This table contains 9 crystals that contain copper and their elastic constant C33, shear modulus and formation energy, each calculated with MACE-MPA-0 in MACE 0.3.16.

| crystal | structure | C33 (GPa) | shear modulus (GPa) | formation energy (eV/atom) |
|---|---|---|---|---|
| AlCd2Cu5 | I4/mmm | 131 | 37 | −0.042 |
| Zn5CuO6 | P3m1 | 187 | 34 | −1.392 |
| Ti4Cu3Ir | P4/mmm | 143 | 25 | −0.270 |
| FeCo3Cu3W | P-4m2 | 239 | 82 | 0.155 |
| Ga2CuAgO4 | P-6m2 | 395 | 53 | −1.421 |
| Cu2HgSiSe4 | I-42m | 67 | 20 | −0.297 |
| Ga3CuAs2Se2 | P-4m2 | 78 | 29 | −0.414 |
| Cu5AuI6 | P3m1 | 67 | 12 | −0.235 |
| CoCu | I4_1/amd | 214 | 72 | 0.154 |

- As a rule, though with exceptions, the crystals with a higher elastic constant C33 also have a higher shear modulus.
- The tendency does not hold for Zn5CuO6 and AlCd2Cu5. Although Zn5CuO6 has the higher elastic constant C33, 187 GPa compared with 131 GPa, its shear modulus of 34 GPa is lower than the 37 GPa of AlCd2Cu5.
- Of the crystals listed, FeCo3Cu3W has the highest shear modulus (82 GPa) and Cu5AuI6 the lowest shear modulus (12 GPa).